Below are 11 crystals of space group Cmmm that contain nickel with their mean nearest-neighbour distance and density, each calculated with PBEsol using Quantum ESPRESSO.

| crystal | mean nearest-neighbour distance (Å) | density (g/cm³) |
|---|---|---|
| TaAlNi | 2.67 | 10.44 |
| Al4NiPt2Ru | 2.55 | 10.26 |
| Al4NiPt2Rh | 2.55 | 10.24 |
| LaNiPd4 | 2.64 | 10.07 |
| Al6Ni2CuPt3 | 2.58 | 9.66 |
| Al6NiPt2Ru3 | 2.55 | 9.54 |
| LaNi4Pd | 2.50 | 9.14 |
| Fe3Ni | 2.41 | 8.57 |
| LaIn2Ni | 2.74 | 7.71 |
| LaGa2Ni | 2.61 | 7.30 |
| LaAl2Ni | 2.63 | 5.27 |

The density ranges from 5.27 g/cm³ for LaAl2Ni to 10.44 g/cm³ for TaAlNi. Knowing the mean nearest-neighbour distance of a crystal here says little about its density. In the series LaAl2Ni 5.27 g/cm³, LaGa2Ni 7.30 g/cm³, LaIn2Ni 7.71 g/cm³, one element moves down its group of the periodic table, and the density rises at each step.

Such calculations do not reveal whether each of these crystals can be made. A few of them exist only on paper.